VASP 6.6.1 calculations at the PBEsol level supplied the mean nearest-neighbour distance and bulk modulus of the 9 crystals of space group P4/mmm collected here.

```
crystal   mean nearest-neighbour distance (Å)  bulk modulus (GPa)
Rb2PdBr4                                2.737                  11
AlIn                                    3.017                  55
MgZn                                    2.821                  56
Ti2ZnPd                                 2.695                 147
CdPdO2                                  2.137                 150
TiZn2Ir                                 2.600                 173
ScAlRh2                                 2.666                 180
YTiN2                                   2.265                 214
VPd                                     2.651                 222
```

The largest mean nearest-neighbour distance in the table belongs to AlIn, at 3.017 Å, and the smallest mean nearest-neighbour distance to CdPdO2, at 2.137 Å. Sorting the table by mean nearest-neighbour distance reveals a broad trend: crystals with a larger mean nearest-neighbour distance mostly have a lower bulk modulus. One pair that goes against it is VPd and CdPdO2. Although VPd has the larger mean nearest-neighbour distance, 2.651 Å compared with 2.137 Å, its bulk modulus of 222 GPa is higher than the 150 GPa of CdPdO2.